### A table of crystals of space group Pna2_1: band gaps

Using PBE in GPAW 26.7.0, we calculated the band gaps of 12 crystals of space group Pna2_1, and the results are collected in the table below. Before any of these values were calculated, the structures were relaxed using PBEsol. The mean atomic mass in the table is not a calculated result, but follows directly from each formula.

```
crystal  band gap (eV)  mean atomic mass (u)
MgSiN2             4.1                    20
MnSiN2             1.4                    28
ZnGeN2             1.9                    42
MgSiAs2            1.4                    51
Zn2NCl             2.2                    45
MgGeAs2            0.8                    62
MgGeN2             2.9                    31
SiO2               5.7                    20
MgSiSb2            0.8                    74
ZnSiN2             3.4                    30
NbPO4              2.3                    31
MgSiP2             1.8                    29
```

As a loose trend, the band gap is smaller in those crystals whose mean atomic mass is higher. The trend is not without exceptions. The mean atomic mass of Zn2NCl is higher than that of MnSiN2, 45 u compared with 28 u, but the band gap of Zn2NCl is larger: 2.2 eV against 1.4 eV. A further exception comes from MgGeN2 and MgSiP2. The mean atomic mass of MgGeN2 is higher, 31 u compared with 29 u, but its band gap of 2.9 eV is larger than the 1.8 eV found for MgSiP2. Moving one element down its group, the band gap falls at every step: MgSiN2 4.1 eV, MgSiP2 1.8 eV, MgSiAs2 1.4 eV, MgSiSb2 0.8 eV.